Listed below are the maximum atomic spin moment and mean nearest-neighbour distance of 12 crystals of space group Pmm2. All values were obtained from calculations with PBEsol in VASP.

```
crystal       max. spin moment of an atom (μB)  mean nearest-neighbour distance (Å)
TaNbV2O8                                  1.58                                1.859
VPb2AsO6                                  0.39                                1.939
MnCrNi2As2                                2.48                                2.343
CrFeNiPt                                  2.45                                2.416
CoNiRu                                    1.59                                2.428
MnFeCo3Ni3                                2.58                                2.440
MnCoNi2                                   2.87                                2.448
Co3Ni2Ru3                                 0.69                                2.488
Co3Ni2Pd3                                 1.87                                2.518
MnFe3CoNiPt2                              3.24                                2.525
La4Mn3NiSi4                               1.66                                2.574
Co3Ag3Sn2                                 1.39                                2.635
```

The mean nearest-neighbour distance and the maximum atomic spin moment do not appear to be related in any clear way here.